We calculated elastic constant C12, elastic constant C33 and elastic constant C13 for 14 crystals of space group R3m with PBEsol in VASP 6.6.1, and the results are collected in the table below. The mean atomic mass column is worked out from the formula and is not an output of the calculations.

\begin{tabular}{lrrrr}
\hline
crystal & C12 (GPa) & C33 (GPa) & C13 (GPa) & mean atomic mass (u) \\
\hline
MnInCl3 & 25.19 & 49 & 23.53 & 55 \\
SrAsH & 24.31 & 57 & 23.05 & 55 \\
Li2Ag2BrCl3 & 28.98 & 60 & 34.06 & 52 \\
ZnCdTe2 & 31.78 & 81 & 29.34 & 108 \\
MgSnSeC & 45.19 & 87 & 23.02 & 58 \\
AlIn3Sb3P & 33.43 & 94 & 28.09 & 96 \\
GaIn4Sb2P3 & 39.54 & 107 & 33.20 & 87 \\
GaIn4As4P & 41.60 & 115 & 33.60 & 86 \\
GaInSbP & 37.92 & 115 & 29.98 & 84 \\
Zn3Cd2Se2S3 & 51.28 & 119 & 43.90 & 68 \\
Al4GaSb2As3 & 39.87 & 124 & 33.07 & 65 \\
Al4GaAs2P3 & 51.64 & 156 & 41.99 & 42 \\
Zn3CdO4 & 103.13 & 228 & 97.44 & 47 \\
TiSi3C4 & 113.43 & 454 & 83.54 & 23 \\
\hline
\end{tabular}

Sorting by elastic constant C33 mostly sorts by elastic constant C13 as well: crystals with a higher elastic constant C33 generally show a higher elastic constant C13. Compare GaInSbP with Li2Ag2BrCl3: GaInSbP has the higher elastic constant C33, 115 GPa against 60 GPa, and still its elastic constant C13 is lower, 29.98 GPa against 34.06 GPa. The same kind of exception shows up for MgSnSeC and MnInCl3. Although MgSnSeC has the higher elastic constant C33 of the two (87 GPa vs. 49 GPa), its elastic constant C13 of 23.02 GPa is lower than the 23.53 GPa of MnInCl3. Of all the crystals listed, Zn3CdO4 has the highest elastic constant C13 (97.44 GPa) and MgSnSeC the lowest (23.02 GPa). The 3 crystals that contain cadmium have a mean elastic constant C13 of 56.89 GPa, against 35.19 GPa for the rest.